Calculations with PBE in VASP give the distance to the site's neighbours and substitution energy of the 14 point defects in crystals that contain magnesium shown in the table.

| crystal | crystal structure | defect | mean distance to neighbours (Å) | substitution energy (eV) |
|---|---|---|---|---|
| Mg2SiGeO6 | R3 | In-doped, cell of 40 atoms | 2.1354 | 6.2 |
| MgZn3Cd2O6 | P3m1 | Ag-doped, cell of 36 atoms | 2.2334 | 3.5 |
| Mg4SiSnO8 | F-43m | Cd-doped, cell of 28 atoms | 2.2689 | 4.1 |
| Mg3ZnO4 | Pm-3m | Ag-doped, cell of 32 atoms | 2.2725 | 3.5 |
| SrMg2N2 | P-3m1 | C-doped, cell of 30 atoms | 2.2900 | 3.6 |
| MgCdPI | P3m1 | As-doped, −1% biaxial strain in the (0001) plane, cell of 36 atoms | 2.5654 | 0.1 |
| Mg2Zn2TeS3 | Amm2 | Ga-doped, cell of 32 atoms | 2.5866 | 1.2 |
| Mg3P2 | Ia-3 | As-doped, cell of 40 atoms | 2.6511 | 0.2 |
| MgAlAg2 | Heusler | Au-doped, cell of 32 atoms | 2.7951 | -0.7 |
| MgTe | wurtzite | Br-doped, −0.5% biaxial strain in the (0001) plane, cell of 36 atoms | 2.8359 | 0.9 |
| Mg4P2Se | P4/mmm | Bi-doped, cell of 28 atoms | 2.8489 | 0.8 |
| MgSnBi2 | R3m | Ga-doped, cell of 28 atoms | 2.8600 | 0.2 |
| Ca2Mg3Si | R-3m | Ga-doped, cell of 24 atoms | 3.0231 | -0.3 |
| Mg6HgSn | P4/mmm | Ga-doped, cell of 32 atoms | 3.1116 | 0.2 |

The distance to the site's neighbours is largest for Ga-doped Mg6HgSn and smallest for In-doped Mg2SiGeO6, at 3.1116 Å and 2.1354 Å respectively. Crystals with a larger distance to the site's neighbours tend to have a lower substitution energy.

Compare Br-doped MgTe and As-doped MgCdPI: the distance to the site's neighbours is 2.8359 Å for Br-doped MgTe and 2.5654 Å for As-doped MgCdPI, so Br-doped MgTe has the larger distance to the site's neighbours. Its substitution energy, however, is higher: 0.9 eV against 0.1 eV. The tendency fails for Ga-doped Mg6HgSn and Au-doped MgAlAg2 too. Although the distance to the site's neighbours of Ga-doped Mg6HgSn, 3.1116 Å, is larger than that of Au-doped MgAlAg2, 2.7951 Å, the substitution energy of Ga-doped Mg6HgSn, 0.2 eV, is higher than that of Au-doped MgAlAg2, -0.7 eV. The mean distance to the site's neighbours is 2.2275 Å over the 4 crystals that contain oxygen and 2.7568 Å over the rest.

All defects are taken as neutral. Their energies are given for exchange of atoms with the pure elements.